Calculated here with PBE+D3 in GPAW: band gap, electron affinity and mean nearest-neighbour distance of 6 single layers, one row per crystal.

\begin{tabular}{lrrr}
\hline
crystal & band gap (eV) & electron affinity (eV) & mean nearest-neighbour distance (Å) \\
\hline
PbI2 & 2.55 & 3.8 & 3.26 \\
SnI2 & 2.08 & 3.8 & 3.21 \\
Sb2TeSe2 & 0.78 & 4.7 & 2.88 \\
InSe & 1.54 & 4.4 & 2.66 \\
AlN & 2.90 & 2.4 & 1.81 \\
BN & 4.67 & 1.2 & 1.45 \\
\hline
\end{tabular}

Sorting by band gap roughly reverses the order by electron affinity, with a larger band gap usually meaning a smaller electron affinity. At the top of the range sits Sb2TeSe2, with an electron affinity of 4.7 eV. BN is at the bottom with 1.2 eV.